# Exercise: density and volume per atom for crystals of space group Pa-3

The table holds calculated density and volume per atom for 8 crystals of space group Pa-3. The method was r2SCAN, and the program was VASP 6.6.1. The mean atomic mass does not come from the calculations. It is found from the formula alone.

| crystal | mean atomic mass (u) | density (g/cm³) | volume per atom (Å³) |
|---|---|---|---|
| GeN2 | 33.55 | 6.51 | 8.56 |
| NbO2 | 41.63 | 6.43 | 10.75 |
| MnS2 | 39.69 | 4.69 | 14.05 |
| RuS2 | 55.06 | 6.15 | 14.87 |
| SiS2 | 30.74 | 3.27 | 15.62 |
| SiSe2 | 62.01 | 5.28 | 19.50 |
| HfTe2 | 144.56 | 8.06 | 29.78 |
| ZrTe2 | 115.47 | 6.26 | 30.61 |

There is a trend. A higher mean atomic mass tends to go with a larger volume per atom. Compare NbO2 and SiS2. The mean atomic mass is higher for NbO2, 41.63 u against 30.74 u. Still, the volume per atom of NbO2 is smaller, 10.75 Å³ against 15.62 Å³.